I ran 7 crystals of space group C2/m that contain arsenic through VASP at the PBE level. The table gives their volumes per atom. The mean atomic mass only depends on the formula. It isn't one of the calculated values.

<table>
<tr><th>crystal</th><th>mean atomic mass (u)</th><th>volume per atom (Å³)</th></tr>
<tr><td>AsTe2</td><td>110</td><td>28.48</td></tr>
<tr><td>Sr3Zn2As4</td><td>77</td><td>26.10</td></tr>
<tr><td>TiAsS3</td><td>44</td><td>24.53</td></tr>
<tr><td>Al2As5</td><td>61</td><td>24.30</td></tr>
<tr><td>Ga5As3N2</td><td>60</td><td>17.50</td></tr>
<tr><td>SnAs2H4N2</td><td>33</td><td>13.29</td></tr>
<tr><td>B2As</td><td>32</td><td>12.13</td></tr>
</table>

The volume per atom ranges from 12.13 Å³ for B2As to 28.48 Å³ for AsTe2. Crystals with a larger volume per atom mostly have a higher mean atomic mass as well. It's a tendency, not a rule. Al2As5 and TiAsS3 are a counterexample. With 24.53 Å³ against 24.30 Å³, TiAsS3 has the larger volume per atom. But its mean atomic mass is lower: 44 u, against 61 u for Al2As5.